The table lists the maximum shift of a host atom, defect formation energy and outward shift of the neighbours of 13 point defects in crystals that contain silicon. All values were calculated with r2SCAN+D3(BJ)-ATM in the unnamed code.

```
crystal        crystal structure                                                                                     defect  max. shift of a host atom (Å)  defect formation energy (eV)  mean outward shift of neighbours (Å)
Si2Ge2SnC                   P3m1  Si-on-Ge antisite (3-fold site), −2% biaxial strain in the (0001) plane, cell of 54 atoms                           0.03                        -0.057                                 -0.03
SiGe9                        I-4                                                        Ge-on-Si antisite, cell of 40 atoms                           0.04                        -0.027                                  0.04
LaSi                        Pnma                                                               La vacancy, cell of 31 atoms                           0.10                         1.513                                  0.04
Zr2HfTiSi4                    Pm                                                 Si vacancy (site 1 of 4), cell of 31 atoms                           0.11                         2.921                                 -0.01
Si3GeSn2N8                    Pm                                                  N vacancy (site 3 of 8), cell of 27 atoms                           0.15                         3.897                                  0.01
SiGeSn2O8                     P2                                                        Sn-on-Ge antisite, cell of 48 atoms                           0.15                         0.525                                  0.12
GaCuSiSe4                    I-4                                                               Cu vacancy, cell of 34 atoms                           0.16                         0.928                                 -0.13
Zr3Ti3SiGe2                P-62m                                                               Ti vacancy, cell of 26 atoms                           0.17                         3.300                                 -0.02
Zr2HfTiSi4O16                 C2                                                  O vacancy (site 3 of 8), cell of 23 atoms                           0.21                         6.127                                 -0.21
TiMoSi2C4                   P3m1                                                 Si vacancy (site 2 of 2), cell of 31 atoms                           0.30                         4.126                                  0.25
Si2GeC                      P3m1                                           Ge-on-C antisite (site 2 of 2), cell of 32 atoms                           0.47                         0.190                                  0.28
Si2GeN4                     Imma                                                 Si vacancy (6-fold site), cell of 27 atoms                           0.59                         9.170                                  0.36
SnSiO4                    C222_1                                                               Sn vacancy, cell of 23 atoms                           0.77                        11.319                                  0.25
```

The highest defect formation energy in the table is that of the Sn vacancy in SnSiO4, 11.319 eV. The lowest is that of the Si-on-Ge antisite in Si2Ge2SnC, -0.057 eV. Crystals with a higher defect formation energy mostly have a larger maximum shift of a host atom as well. For the N vacancy in Si3GeSn2N8 and the Ge-on-C antisite in Si2GeC the order is not as expected. The N vacancy in Si3GeSn2N8 has a higher defect formation energy (3.897 eV against 0.190 eV) and a smaller maximum shift of a host atom (0.15 Å against 0.47 Å). The 3 crystals that contain oxygen have a mean defect formation energy of 5.990 eV. The others have a mean of 2.596 eV.

Each defect is neutral, and its energy is for atoms exchanged with the pure elements.